Calculated net spin moment per atom, formation energy and volume per atom of crystals of space group C2/m

Below are calculated values of net spin moment per atom, formation energy and volume per atom for 12 crystals of space group C2/m. The calculations used PBE+U in VASP 6.6.1. The mean atomic mass is not a calculated result. It follows from the formula.

| crystal | net moment per atom (μB) | formation energy (eV/atom) | mean atomic mass (u) | volume per atom (Å³) |
|---|---|---|---|---|
| KTi2FeF11 | 0.27 | -3.40 | 26.6 | 14.4 |
| Ga2Co2SiO8 | 0.00 | -2.03 | 31.8 | 10.1 |
| Rb2NaCo3F12 | 0.22 | -2.57 | 33.3 | 15.8 |
| Na2Mn2TeO6 | 0.00 | -1.92 | 34.5 | 13.3 |
| Mn5Co2SbO12 | 1.20 | -1.72 | 35.3 | 10.4 |
| RbLiMnO2 | 0.00 | -1.84 | 35.9 | 15.1 |
| Li2Hf2MnF14 | 0.16 | -3.46 | 36.4 | 13.6 |
| BaMn2FeO6 | 1.20 | -2.12 | 39.9 | 12.2 |
| FeNi3Ag4O8 | 0.20 | -0.93 | 49.5 | 12.2 |
| Lu2Mn3Sb3O14 | 0.64 | -2.46 | 50.2 | 12.2 |
| Ba3Nb2FeO9 | 0.27 | -3.09 | 53.2 | 14.3 |
| K2Ta4Ni2O13 | 0.19 | -2.82 | 53.7 | 14.1 |

No clear link between net spin moment per atom and mean atomic mass appears here.